Calculated gap between filled and empty levels and maximum atomic spin moment of point defects in crystals that contain oxygen

The table lists the gap between filled and empty levels and maximum atomic spin moment of 16 point defects in crystals that contain oxygen, calculated with PBE0 in the unnamed code. Before these calculations, all structures had been relaxed with PBE.

```
crystal     crystal structure                                                                  defect  gap between filled and empty levels (eV)  max. spin moment of an atom (μB)
Li2Mn3CdO8               R-3m                                       Mn interstitial, cell of 29 atoms                                     2.130                             4.195
ZrHfSi2O8                 I-4                                               P-doped, cell of 24 atoms                                     2.504                             0.297
Ti4Bi2O11                C2/m                                              Si-doped, cell of 34 atoms                                     2.793                             0.111
Zr3HfO8                  Pmm2                                               V-doped, cell of 24 atoms                                     3.639                             0.770
SrCeO3                   P3m1  Sr vacancy, −1.5% biaxial strain in the (0001) plane, cell of 44 atoms                                     0.954                             0.545
RbNaH2O2                   Pm                            25% F, +1% biaxial strain in the (001) plane                                     0.755                             0.049
MgZnW2O8                   P2                               W vacancy (site 2 of 2), cell of 23 atoms                                     0.000                             1.246
ScGaIn2O6                  R3                                              Pb-doped, cell of 40 atoms                                     1.224                             0.148
ScTaO4                   C2/c                                              Ti-doped, cell of 24 atoms                                     3.492                             0.732
TiVP4O14                   P1                                        O interstitial, cell of 41 atoms                                     3.659                             0.806
Ba2TiSnO6               Fm-3m                                              Fe-doped, cell of 40 atoms                                     0.000                             3.691
YTaO4                    P2/c                                                                 12.5% N                                     3.030                             0.600
ZnO               zinc blende                                            Zn vacancy, cell of 31 atoms                                     0.000                             0.341
ScPO4                     I-4                                              Pb-doped, cell of 24 atoms                                     2.116                             0.134
MnO2                   P4_2nm                                               P-doped, cell of 36 atoms                                     1.581                             3.164
NaLiNbSbO6                 R3                                              Mo-doped, cell of 40 atoms                                     2.332                             0.436
```

The Mn interstitial in Li2Mn3CdO8 and Pb-doped ScPO4 have nearly the same gap between filled and empty levels, 2.130 eV and 2.116 eV, but clearly different maximum atomic spin moments, 4.195 μB and 0.134 μB. Here the gap between filled and empty levels says little about the maximum atomic spin moment.